Calculated electron affinity and band gap for films that contain hafnium

This data set contains 14 films that contain hafnium. For each, GPAW 26.7.0 with HSE06@PBE provides the calculated electron affinity and band gap. We take the crystal structures from relaxations carried out with PBEsol.

| crystal | crystal structure | film | electron affinity (eV) | band gap (eV) |
|---|---|---|---|---|
| Cs2HfCl6(110) | Fm-3m | 10.9 Å | 2.45 | 5.676 |
| HfGeO4(001) | I4_1/a | 10.5 Å | 3.26 | 5.608 |
| SrHfO3(100) | I4/mcm | 8.6 Å | 1.93 | 5.274 |
| HfO2(110) | I4_1/amd | 7.0 Å | 2.05 | 5.093 |
| ZrHfO4(100) | Pmmn | 8.9 Å | 1.39 | 4.872 |
| Li2HfO3(010) | C2/c | 8.9 Å | 1.92 | 4.827 |
| Hf2In2O7(010) | C2/m | 9.0 Å | 3.92 | 4.395 |
| ZrHfSeO3(010) | – | 10 Å, Se at the surface | 3.88 | 3.092 |
| HfSiO4(110) | F-43m | 11.6 Å | 4.18 | 2.625 |
| Hf3Sn3S4O8(010) | – | 7 Å, S at the surface | 5.04 | 2.238 |
| HfSnS4(110) | Imma | 10.2 Å | 4.86 | 1.977 |
| RbHfAgTe3(010) | P2_1/m | 8.3 Å | 3.10 | 1.921 |
| ZrHfS4(010) | P2_1/c | 9.4 Å | 5.11 | 1.831 |
| HfGeTe4(110) | Cmc2_1 | 7.7 Å | 3.92 | 1.210 |

The electron affinity and the band gap tend to move in opposite directions: a larger electron affinity usually comes with a smaller band gap. Cs2HfCl6(110) and ZrHfO4(100) run against this tendency: Cs2HfCl6(110) has the larger electron affinity (2.45 eV against 1.39 eV), yet its band gap is larger (5.676 eV against 4.872 eV). The electron affinity hardly separates ZrHfSeO3(010) (3.88 eV) from HfGeTe4(110) (3.92 eV), yet their band gaps differ clearly, at 3.092 eV and 1.210 eV.